## Substitution energy and distance to the site's neighbours of point defects in crystals that contain selenium

Calculations with PET-OMat-S+D3(BJ) in UPET 0.3.1 give the substitution energy and distance to the site's neighbours of the 12 point defects in crystals that contain selenium shown in the table.

```
crystal    crystal structure                                                               defect  substitution energy (eV)  mean distance to neighbours (Å)
WSeS                   P-6m2                                           Cr-doped, cell of 36 atoms                      0.15                             2.44
WMo3Se3S5                 Cm                                           Cr-doped, cell of 24 atoms                      0.66                             2.38
Ga2TeSe                P-6m2                                           Sb-doped, cell of 32 atoms                      1.12                             2.62
InSe                   P-6m2                                           Si-doped, cell of 32 atoms                      1.17                             2.44
MoSeS                 P6_3mc  P-doped, +1.5% biaxial strain in the (0001) plane, cell of 24 atoms                      1.48                             2.44
BiSe                   P-3m1                                           Sb-doped, cell of 36 atoms                      0.29                             2.92
Mo4TeSeS6                 Pm                                           Br-doped, cell of 24 atoms                      0.88                             2.61
Na3CaYSe4              P-43m                                           Pb-doped, cell of 36 atoms                      3.80                             3.01
Ga3InSe3S               P3m1   Pb-doped, +2% biaxial strain in the (0001) plane, cell of 32 atoms                      1.09                             2.73
BiSbSe2I2             Pmn2_1                                           Te-doped, cell of 24 atoms                      0.34                             2.95
WSe2                P6_3/mmc                                           Lu-doped, cell of 24 atoms                     −0.50                             2.66
W4TeSe7                 P3m1                                           Sb-doped, cell of 48 atoms                      1.61                             2.74
```

Knowing the distance to the site's neighbours of a crystal in this table says little about its substitution energy. The substitution energy is highest for Pb-doped Na3CaYSe4 and lowest for Lu-doped WSe2, at 3.80 eV and −0.50 eV respectively.

The defect energies are for neutral defects, with atoms exchanged with the pure elements.